**Calculated volume per atom and density for crystals of four elements**

Below are 8 crystals of four elements. Their volume per atom and density come from calculations with PET-MAD-S 1.6, run in UPET. The mean atomic mass follows from the formula alone. No calculation of the crystal is needed for it.

```
crystal             mean atomic mass (u)  volume per atom (Å³)  density (g/cm³)
CsCuSnN2 (P-4m2)                   68.64                  19.9            5.722
Al4Cu4Se7S (Imm2)                  59.19                  21.1            4.650
Cu6Hg3As4S12 (R3)                  66.70                  20.5            5.405
TaNbP2O10 (Pm)                     35.41                  12.2            4.801
Ga2InSb2P (P3m1)                   88.13                  27.9            5.252
ZrMoSiC (R3m)                      56.82                  14.5            6.527
GaAgBrN (R3m)                      67.88                  17.3            6.533
Cs2CdHgBr6 (P-3m1)                105.82                  35.5            4.946
```

On the whole, a higher mean atomic mass goes with a larger volume per atom in this table. A few crystals may not follow this. CsCuSnN2 and Al4Cu4Se7S go against this tendency. CsCuSnN2 has the higher mean atomic mass of the two (68.64 u and 59.19 u), but its volume per atom of 19.9 Å³ is smaller than that of Al4Cu4Se7S, which is 21.1 Å³. The volume per atom is largest for Cs2CdHgBr6 (35.5 Å³) and smallest for TaNbP2O10 (12.2 Å³).